## Results of a calculation of mean nearest-neighbour distance and density for crystals that contain gallium

In a series of GPAW 26.7.0 calculations with PBE, the mean nearest-neighbour distance and density were determined for 9 crystals that contain gallium, and the table summarizes the outcome. The column giving the mean atomic mass is determined by the formula of each crystal rather than by the calculations.

<table>
<tr><th>crystal</th><th>structure</th><th>mean atomic mass (u)</th><th>mean nearest-neighbour distance (Å)</th><th>density (g/cm³)</th></tr>
<tr><td>BaGaNi2Si</td><td>I4mm</td><td>71</td><td>2.537</td><td>5.8</td></tr>
<tr><td>GaInSbP</td><td>Pmm2</td><td>84</td><td>2.562</td><td>5.0</td></tr>
<tr><td>Al7Ga</td><td>Fm-3m</td><td>32</td><td>2.871</td><td>3.2</td></tr>
<tr><td>GaIn3Ag3Au</td><td>Amm2</td><td>117</td><td>2.917</td><td>9.5</td></tr>
<tr><td>Al2GaAs3</td><td>P3m1</td><td>58</td><td>2.485</td><td>4.1</td></tr>
<tr><td>Ga2InSb2As</td><td>Imm2</td><td>95</td><td>2.596</td><td>5.3</td></tr>
<tr><td>GaAuTeS</td><td>R3m</td><td>107</td><td>2.445</td><td>6.6</td></tr>
<tr><td>GaAs</td><td>zinc blende</td><td>72</td><td>2.498</td><td>5.0</td></tr>
<tr><td>AlGa3P2N2</td><td>Cmm2</td><td>41</td><td>2.103</td><td>4.2</td></tr>
</table>

At the upper end of the density values stands GaIn3Ag3Au with 9.5 g/cm³, and at the lower end stands Al7Ga with 3.2 g/cm³. As a rule, though not without exceptions, the crystals with a higher density are also those with a higher mean atomic mass. An exception to the trend appears when BaGaNi2Si is compared with GaInSbP. The density of BaGaNi2Si, 5.8 g/cm³, is higher than that of GaInSbP, 5.0 g/cm³, and still its mean atomic mass is lower, 71 u against 84 u. Even with its heavier atoms, GaInSbP ends up less dense than BaGaNi2Si. The volume per atom of GaInSbP is 28.105 Å³, compared with 20.224 Å³ for BaGaNi2Si, and as density equals mean atomic mass divided by volume per atom, this explains the difference. The mean density amounts to 3.8 g/cm³ among the 3 crystals that contain aluminium and to 6.2 g/cm³ among the remaining ones.